For 6 crystals of space group C2/m that contain strontium, Poisson's ratio, volume per atom and Debye temperature were calculated with VASP 6.6.1 at the PBEsol level, and the results are collected below.

```json
[
  {"crystal": "Sr2AgAuO4", "Poisson's ratio": 0.3382, "volume per atom (Å³)": 15.382, "elastic Debye temperature (K)": 286},
  {"crystal": "Sr2SiCN4", "Poisson's ratio": 0.3280, "volume per atom (Å³)": 17.675, "elastic Debye temperature (K)": 295},
  {"crystal": "BaSrCd4As4", "Poisson's ratio": 0.2657, "volume per atom (Å³)": 25.960, "elastic Debye temperature (K)": 242},
  {"crystal": "Sr6Si2SO", "Poisson's ratio": 0.3044, "volume per atom (Å³)": 28.760, "elastic Debye temperature (K)": 245},
  {"crystal": "BaSrMg4Sb4", "Poisson's ratio": 0.2322, "volume per atom (Å³)": 30.712, "elastic Debye temperature (K)": 258},
  {"crystal": "Sr", "Poisson's ratio": 0.2652, "volume per atom (Å³)": 52.164, "elastic Debye temperature (K)": 139}
]
```

Looking across the table, volume per atom tends to fall as Poisson's ratio rises, although the trend is not strict. The trend does not hold for Sr6Si2SO and BaSrCd4As4. Although Sr6Si2SO has the higher Poisson's ratio (0.3044 against 0.2657), its volume per atom is larger: 28.760 Å³ against 25.960 Å³. Ranked by Poisson's ratio, Sr2AgAuO4 stands at the top with 0.3382 and BaSrMg4Sb4 at the bottom with 0.2322. Close in Poisson's ratio, at 0.2657 and 0.2652, BaSrCd4As4 and Sr still lie well apart in volume per atom, with 25.960 Å³ and 52.164 Å³.